For 9 films with (110) faces, we calculated the band gap, electron affinity and ionisation energy. The calculations used PBE+D3(BJ) and were carried out in CP2K.

| crystal | crystal structure | film | band gap (eV) | electron affinity (eV) | ionisation energy (eV) |
|---|---|---|---|---|---|
| SiO2(110) | rutile | 14.8 Å | 3.75 | 4.3 | 8.0 |
| LiCl(110) | rock salt | 7.2 Å | 5.12 | 1.7 | 6.8 |
| RbKIBr(110) | P4/mmm | 7.1 Å | 4.14 | 1.7 | 5.8 |
| KF(110) | rock salt | 7.5 Å | 4.62 | 0.9 | 5.6 |
| AlAs(110) | zinc blende | 12.2 Å | 1.06 | 4.1 | 5.2 |
| SiC(110) | zinc blende | 7.7 Å, H-capped | 2.25 | 2.9 | 5.1 |
| GeSn(110) | zinc blende | 4.3 Å, H-capped | 1.46 | 3.4 | 4.9 |
| InAs(110) | zinc blende | 10.8 Å | 0.60 | 4.2 | 4.8 |
| CuI(110) | zinc blende | 8.4 Å | 1.73 | 3.0 | 4.7 |

- The band gap spans a range from 0.60 eV for InAs(110) to 5.12 eV for LiCl(110).
- There is a clear tendency here. The electron affinity is usually smaller when the band gap is larger.
- The tendency does not hold for SiO2(110) and GeSn(110). Of the two, SiO2(110) has the larger band gap, at 3.75 eV compared with 1.46 eV. But its electron affinity of 4.3 eV is larger than the 3.4 eV of GeSn(110).